We calculated the formation energy and band gap on the k-point mesh for 9 crystals of space group R3m using PBE+U in VASP 6.6.1, and the results are gathered in the table. A gap below 0.1 eV counts as zero.

| crystal | formation energy (eV/atom) | gap on the k-point mesh (eV) |
|---|---|---|
| Gd3MgCo8 | −0.13 | 0.0 |
| V3AsO7 | −2.24 | 1.9 |
| SmGdFe4Co13 | −0.08 | 0.0 |
| GdYMg2Ni8 | −0.38 | 0.0 |
| Gd2MgPt9 | −0.78 | 0.0 |
| SmGdCo17 | −0.08 | 0.0 |
| Co3PO7 | −1.72 | 1.1 |
| GdTi3F15 | −3.81 | 4.2 |
| Eu3GeO5 | −2.90 | 0.5 |

By and large, the band gap on the k-point mesh and the formation energy move in opposite directions here: where the band gap on the k-point mesh is larger, the formation energy is usually lower. The trend does not hold for V3AsO7 compared with Eu3GeO5. Although V3AsO7 has the larger band gap on the k-point mesh, 1.9 eV against 0.5 eV, its formation energy of −2.24 eV/atom is higher than the −2.90 eV/atom of Eu3GeO5.